Each of the 8 crystals that contain bismuth in this table has its Poisson's ratio, volume per atom, elastic constant C11 and elastic constant C12 given, calculated with rVV10 in the unnamed plane-wave code.

| crystal | Poisson's ratio | volume per atom (Å³) | C11 (GPa) | C12 (GPa) |
|---|---|---|---|---|
| Bi5SbTe7Se2 (P3m1) | 0.2623 | 34.325 | 71 | 20.5 |
| SiBiTe3 (R-3) | 0.2794 | 34.321 | 59 | 19.7 |
| Bi2Te2Se (R-3m) | 0.2616 | 34.001 | 72 | 20.0 |
| Bi5SbTe3Se3 (P3m1) | 0.2647 | 33.242 | 75 | 22.1 |
| PbBi2Te2S2 (R-3m) | 0.2644 | 31.263 | 79 | 22.8 |
| SnBiBr (P3m1) | 0.4320 | 31.193 | 38 | 29.0 |
| Bi2Sb2S3 (R-3m) | 0.2741 | 28.494 | 88 | 30.4 |
| InBiS3 (R3m) | 0.3494 | 24.941 | 78 | 49.7 |

- Crystals with a higher elastic constant C12 mostly have a smaller volume per atom.
- SiBiTe3 and Bi5SbTe7Se2 are one counterexample. The elastic constant C12 of Bi5SbTe7Se2 (20.5 GPa) is higher than that of SiBiTe3 (19.7 GPa), but the volume per atom of Bi5SbTe7Se2 (34.325 Å³) is larger than that of SiBiTe3 (34.321 Å³).
- The volume per atom ranges from 24.941 Å³ for InBiS3 up to 34.325 Å³ for Bi5SbTe7Se2.
- Averaged over the 5 crystals that contain tellurium, the volume per atom is 33.430 Å³. Over the remaining ones it is 28.209 Å³.